The band gap, formation energy, density and mean nearest-neighbour distance in the following table were computed in VASP 6.6.1 with revTPSS, for 9 crystals that contain sodium.

| crystal | structure | band gap (eV) | formation energy (eV/atom) | density (g/cm³) | mean nearest-neighbour distance (Å) |
|---|---|---|---|---|---|
| NaHF2 | R-3m | 7.335 | -2.1486 | 2.1 | 1.44 |
| Na3AsS4 | I-43m | 1.711 | -0.8239 | 2.6 | 2.45 |
| Na2CdSe2O6 | R-3m | 3.881 | -1.1733 | 4.2 | 1.91 |
| Na2HCl | R-3m | 4.536 | -1.0344 | 1.8 | 2.60 |
| Na3TaS4 | I-43m | 2.291 | -1.1342 | 3.5 | 2.53 |
| RbNaS3 | Cmc2_1 | 1.510 | -0.7878 | 2.4 | 2.51 |
| Na2SnPbO4 | P-6m2 | 0.000 | -1.3625 | 5.6 | 2.18 |
| Na3SbS4 | I-43m | 2.142 | -0.8417 | 2.9 | 2.58 |
| NaMgSb | P4/nmm | 1.102 | -0.5504 | 3.4 | 3.00 |

Crystals with a higher formation energy mostly have a larger mean nearest-neighbour distance as well. Compare RbNaS3 and Na2HCl: the formation energy is higher for RbNaS3 (-0.7878 eV/atom, against -1.0344 eV/atom), but the mean nearest-neighbour distance is smaller (2.51 Å, against 2.60 Å). NaMgSb has the largest mean nearest-neighbour distance in the table, 3.00 Å, and NaHF2 the smallest, 1.44 Å.